For 19 crystals that contain carbon, the density and mean nearest-neighbour distance were calculated with PBE+D3(BJ) in Quantum ESPRESSO 7.5. The results are listed in the table below. The mean atomic mass follows from the formula of each crystal and therefore does not depend on the calculations.

```
crystal            density (g/cm³)  mean atomic mass (u)  mean nearest-neighbour distance (Å)
SiC (Cmmm)                   2.321                  20.0                                 1.62
Si3CO8 (Cmmm)                4.079                  18.7                                 1.69
Li4C2N3F3 (P-62m)            2.087                  12.6                                 1.58
GeC (wurtzite)               5.881                  42.3                                 1.98
HC (P-3m1)                   1.708                   6.5                                 1.11
SiC (P3m1)                   3.241                  20.0                                 1.88
SiC (P6_3mc)                 3.243                  20.0                                 1.88
SnC (P6_3/mmc)               4.931                  65.4                                 2.07
Si4PbC7 (P-6)                4.164                  33.6                                 1.70
GeSn2C (Pmm2)                6.242                  80.5                                 2.24
CO2 (P6_222)                 2.973                  14.7                                 1.40
SiC (WC type)                3.767                  20.0                                 2.07
SiC (wurtzite)               3.241                  20.0                                 1.88
GeC (zinc blende)            5.891                  42.3                                 1.98
GeSnCO (P3m1)                6.152                  54.8                                 2.03
Al2CO (P-4m2)                3.057                  20.5                                 1.93
Al2CO (F-43m)                2.960                  20.5                                 1.90
Si5Ge2C3 (I-4m2)             3.892                  32.2                                 2.01
Li2C3 (C2/m)                 1.815                  10.0                                 1.70
```

Sorted by mean atomic mass, the crystals fall roughly into the same order by density. A higher mean atomic mass usually comes with a higher density. Compare Al2CO (F-43m) (mean atomic mass 20.5 u, density 2.960 g/cm³) with Si3CO8 (mean atomic mass 18.7 u, density 4.079 g/cm³). The mean atomic mass is higher for Al2CO (F-43m), but the density is lower, contrary to the tendency. The heavier atoms of Al2CO (F-43m) occupy more space, 11.5 Å³ per atom against 7.6 Å³ for Si3CO8. As density is the mean atomic mass divided by the volume per atom, Al2CO (F-43m) ends up less dense than Si3CO8.